Densities of states near the Fermi level of crystals of space group Pm-3n that contain molybdenum

Below are calculated densities of states near the Fermi level for 9 crystals of space group Pm-3n that contain molybdenum. Method: PBE, program: FLEUR. The geometries used here were relaxed with PBEsol first. Mean atomic mass is listed for reference. It follows from the formula.

```
crystal  DOS within 0.2 eV of the Fermi level (states/eV per atom)  mean atomic mass (u)
Mo3Si                                                        0.491                    79
OsMo3                                                        1.012                   120
AlMo3                                                        0.426                    79
PtMo3                                                        1.012                   121
TiMo3                                                        0.915                    84
GaMo3                                                        0.448                    89
AgMo3                                                        0.782                    99
NbMo3                                                        0.768                    95
Mo3Ge                                                        0.520                    90
```

On the whole, mean atomic mass goes up with density of states near the Fermi level: where the density of states near the Fermi level is higher, the mean atomic mass tends to be higher too. TiMo3 and NbMo3 go against this. TiMo3 has the higher density of states near the Fermi level of the two (0.915 states/eV per atom against 0.768 states/eV per atom), yet its mean atomic mass is lower: 84 u against 95 u.